The table lists the band gap, ionisation energy and electron affinity of 18 films that contain potassium, as calculated at the HSE06 level with VASP. Structural relaxation had been performed with PBEsol before the calculations reported here.

```
crystal               crystal structure                     film  band gap (eV)  ionisation energy (eV)  electron affinity (eV)
KI(001)                               –   10 Å, K at the surface           5.01                    6.41                    1.40
KMg3In2Bi3(100)                       –   7 Å, In at the surface           0.50                    4.72                    4.22
RbKZn2P2(11-20)                       –   8 Å, Rb at the surface           2.04                    3.85                    1.80
K2Na3Zn5Sb5(100)                      –   11 Å, K at the surface           0.55                    3.08                    2.53
Cs2KI3(001)                           –  10 Å, Cs at the surface           4.53                    5.46                    0.93
KAgTe(100)                       P4/nmm                   14.2 Å           1.63                    4.00                    2.38
KCl(001)                      rock salt                   15.6 Å           6.25                    7.21                    0.97
KHgSb(11-20)                   P6_3/mmc                    9.6 Å           1.42                    4.32                    2.90
KNaI2(11-20)                       R-3m                    9.4 Å           4.42                    6.24                    1.82
K3Ca3C3S2O7F3(11-20)                  –    8 Å, S at the surface           4.43                    6.28                    1.85
KSn2AsBr2(11-20)                  P-6m2                    8.3 Å           0.94                    4.26                    3.32
KLaTiO4(100)                     P4/nmm                    3.8 Å           4.90                    6.21                    1.31
KNa2I3(001)                           –  10 Å, Na at the surface           4.49                    6.84                    2.34
KGdS2(11-20)                       R-3m                    6.1 Å           2.50                    4.70                    2.20
KInTe2(101)                      I4/mcm                   11.1 Å           1.97                    5.23                    3.26
KNa2Cl3(010)                       Immm                   14.8 Å           6.24                    7.42                    1.18
KNaZn2P2(11-20)                       –   8 Å, Na at the surface           2.22                    5.09                    2.86
Rb2KI3(001)                           –  10 Å, Rb at the surface           4.95                    6.16                    1.21
```

Crystals with a larger electron affinity tend to have a smaller band gap. KNa2I3(001) goes against this: its electron affinity is larger than that of RbKZn2P2(11-20) (2.34 eV against 1.80 eV), yet its band gap is larger (4.49 eV against 2.04 eV). The mean band gap is 1.60 eV for the 3 crystals that contain zinc and 3.61 eV for those that do not.